The table below lists maximum atomic spin moment, volume per atom and formation energy for 17 crystals that contain molybdenum, calculated with PBE in VASP. Unlike the other columns, mean atomic mass follows from the formula alone. Densities calculated with PBE are usually slightly too low, because the volumes come out slightly larger than measured.

```json
[
  {"crystal": "Cr2MoO9", "structure": "P4/mmm", "max. spin moment of an atom (μB)": 0.2, "mean atomic mass (u)": 28.7, "volume per atom (Å³)": 12.61, "formation energy (eV/atom)": -1.432},
  {"crystal": "Co6WMo", "structure": "P4/mmm", "max. spin moment of an atom (μB)": 0.3, "mean atomic mass (u)": 79.2, "volume per atom (Å³)": 11.56, "formation energy (eV/atom)": -0.031},
  {"crystal": "CrMoN2", "structure": "P-3m1", "max. spin moment of an atom (μB)": 0.6, "mean atomic mass (u)": 44.0, "volume per atom (Å³)": 9.18, "formation energy (eV/atom)": -0.437},
  {"crystal": "TaNbVMoS8", "structure": "Pmmm", "max. spin moment of an atom (μB)": 0.9, "mean atomic mass (u)": 56.4, "volume per atom (Å³)": 19.37, "formation energy (eV/atom)": -0.735},
  {"crystal": "TiCo4Mo", "structure": "P-6m2", "max. spin moment of an atom (μB)": 1.0, "mean atomic mass (u)": 63.3, "volume per atom (Å³)": 12.16, "formation energy (eV/atom)": -0.134},
  {"crystal": "Co2Mo3C", "structure": "P4_132", "max. spin moment of an atom (μB)": 1.1, "mean atomic mass (u)": 69.6, "volume per atom (Å³)": 12.46, "formation energy (eV/atom)": -0.003},
  {"crystal": "MnAl9CdMo", "structure": "P-6m2", "max. spin moment of an atom (μB)": 1.3, "mean atomic mass (u)": 42.2, "volume per atom (Å³)": 16.55, "formation energy (eV/atom)": -0.046},
  {"crystal": "CrBe4Mo", "structure": "P-3m1", "max. spin moment of an atom (μB)": 1.3, "mean atomic mass (u)": 30.7, "volume per atom (Å³)": 9.72, "formation energy (eV/atom)": -0.245},
  {"crystal": "TaCoMo", "structure": "P3m1", "max. spin moment of an atom (μB)": 1.6, "mean atomic mass (u)": 111.9, "volume per atom (Å³)": 15.18, "formation energy (eV/atom)": 0.163},
  {"crystal": "Zr2HfMoO8", "structure": "Pmm2", "max. spin moment of an atom (μB)": 1.7, "mean atomic mass (u)": 48.7, "volume per atom (Å³)": 11.03, "formation energy (eV/atom)": -2.975},
  {"crystal": "MoO2", "structure": "P4_2/mnm", "max. spin moment of an atom (μB)": 1.8, "mean atomic mass (u)": 42.6, "volume per atom (Å³)": 11.63, "formation energy (eV/atom)": -1.779},
  {"crystal": "Fe2Mo4B", "structure": "Fd-3m", "max. spin moment of an atom (μB)": 1.8, "mean atomic mass (u)": 72.3, "volume per atom (Å³)": 13.29, "formation energy (eV/atom)": -0.023},
  {"crystal": "NbMoO4", "structure": "I-4m2", "max. spin moment of an atom (μB)": 2.1, "mean atomic mass (u)": 42.1, "volume per atom (Å³)": 13.17, "formation energy (eV/atom)": -2.110},
  {"crystal": "Mn4Fe18MoB6", "structure": "F-43m", "max. spin moment of an atom (μB)": 2.4, "mean atomic mass (u)": 47.8, "volume per atom (Å³)": 10.07, "formation energy (eV/atom)": -0.183},
  {"crystal": "YFe11Mo", "structure": "Imm2", "max. spin moment of an atom (μB)": 2.5, "mean atomic mass (u)": 61.5, "volume per atom (Å³)": 12.95, "formation energy (eV/atom)": -0.018},
  {"crystal": "Mn4MoBP", "structure": "Cmc2_1", "max. spin moment of an atom (μB)": 2.6, "mean atomic mass (u)": 51.1, "volume per atom (Å³)": 11.08, "formation energy (eV/atom)": -0.308},
  {"crystal": "Mn2Ru7Mo4", "structure": "R-3m", "max. spin moment of an atom (μB)": 3.6, "mean atomic mass (u)": 92.4, "volume per atom (Å³)": 15.10, "formation energy (eV/atom)": 0.183}
]
```

At the top of the maximum atomic spin moment range is Mn2Ru7Mo4 with 3.6 μB. At the bottom is Cr2MoO9 with 0.2 μB. No clear link between formation energy and maximum atomic spin moment appears in these data. The 4 crystals that contain manganese have a mean maximum atomic spin moment of 2.5 μB. The others average 1.3 μB.